For 8 crystals of space group P-1 that contain nitrogen, the lattice parameter a and band gap were calculated with r2SCAN, using VASP, and are given below.

| crystal | a (Å) | band gap (eV) |
|---|---|---|
| Hf2N2O | 5.445 | 2.4 |
| Sc6Al3Ga2InN12 | 6.147 | 1.7 |
| Sr2CrN3 | 5.721 | 0.9 |
| YSc6GaN8 | 5.561 | 0.7 |
| Sc6Al3GaIn2N12 | 6.199 | 1.8 |
| Ca4HfN4 | 6.105 | 1.6 |
| La2C2BrN4Cl | 5.370 | 3.7 |
| Zr7N4O8 | 6.167 | 3.1 |

In this set of crystals, the band gap gave no clear indication of the lattice parameter a. No crystal in the table had a lattice parameter a above that of Sc6Al3GaIn2N12, which was 6.199 Å, or below that of La2C2BrN4Cl, which was 5.370 Å.

These calculations did not establish that all of the crystals can be made. Some of them have been described only on paper.